### Results for single layers that contain sulfur: work function and density of states near the Fermi level

The table lists the work function and density of states near the Fermi level of 6 single layers that contain sulfur. All values were calculated with LDA in VASP 6.6.1. All structures had first been relaxed with PBE.

```
crystal,work function (eV),DOS within 0.2 eV of the Fermi level (states/eV per atom)
VPtSe2S2,5.7,0.396
ZrVSe2S2,5.8,0.633
HfVSe2S2,5.8,0.583
VSnSe2S2,5.9,0.553
NbSnS4,6.0,0.474
VMoS4,6.2,0.540
```

The data give no clear trend between the work function and the density of states near the Fermi level. Of all crystals in the table, ZrVSe2S2 has the highest density of states near the Fermi level, at 0.633 states/eV per atom. The lowest density of states near the Fermi level belongs to VPtSe2S2, at 0.396 states/eV per atom.